## Formation energy and mean nearest-neighbour distance of crystals that contain indium from calculation

Below are 12 crystals that contain indium. Their formation energy and mean nearest-neighbour distance come from SevenNet-l3i5+D3(BJ) calculations carried out in SevenNet 0.13.0. The mean atomic mass is not a result of the calculations. It follows from the formula.

| crystal | structure | mean atomic mass (u) | formation energy (eV/atom) | mean nearest-neighbour distance (Å) |
|---|---|---|---|---|
| Na2InH4ClO4 | P4/nmm | 22.02 | -1.40 | 1.4116 |
| Al4GaIn3N8 | Cm | 39.64 | -0.75 | 1.9398 |
| Al2GaInN4 | P-42m | 36.82 | -0.87 | 1.9438 |
| AlInO3 | R3m | 37.96 | -2.34 | 1.9464 |
| Zn3In2O6 | P3m1 | 47.43 | -1.47 | 2.0178 |
| InAlN2 | P-6m2 | 42.45 | -0.40 | 2.0573 |
| AlGaIn6N8 | Pm | 56.11 | -0.23 | 2.0639 |
| LuScIn2O6 | I-42m | 54.56 | -2.17 | 2.1206 |
| In2O3 | R3m | 55.53 | -1.57 | 2.1407 |
| YInN2 | C2/m | 57.94 | -0.88 | 2.3141 |
| AlGa2In3Se4S2 | Cm | 74.24 | -0.56 | 2.4874 |
| GaInSe2 | R3m | 85.62 | -0.50 | 2.5619 |

Among these crystals, Na2InH4ClO4 has the smallest mean nearest-neighbour distance, 1.4116 Å, while that of GaInSe2 is largest, 2.5619 Å. The mean nearest-neighbour distance and the mean atomic mass tend to rise together: a larger mean nearest-neighbour distance usually means a higher mean atomic mass. The tendency does not hold for Al2GaInN4 and Al4GaIn3N8. Although Al2GaInN4 has the larger mean nearest-neighbour distance, 1.9438 Å compared with 1.9398 Å, its mean atomic mass of 36.82 u is lower than the 39.64 u of Al4GaIn3N8.

Not all of these crystals have been made, and calculations like these cannot show whether they can be.